I've put the bulk moduli of 9 crystals with the rock-salt structure that contain nitrogen into the table below. The figures come from MACE-MPA-0 calculations run in MACE. The mean atomic masses come straight from the chemical formulae rather than from the calculations.

| crystal | mean atomic mass (u) | bulk modulus (GPa) |
|---|---|---|
| HfN | 96 | 283 |
| LaN | 76 | 124 |
| NbN | 53 | 335 |
| YN | 51 | 158 |
| FeN | 35 | 86 |
| CrN | 33 | 145 |
| VN | 32 | 290 |
| ScN | 29 | 191 |
| BN | 12 | 323 |

There is no obvious link between the mean atomic mass and the bulk modulus here. The bulk modulus decreases consistently along ScN 191 GPa, YN 158 GPa, LaN 124 GPa, in which one element is exchanged for the one below it in the same group.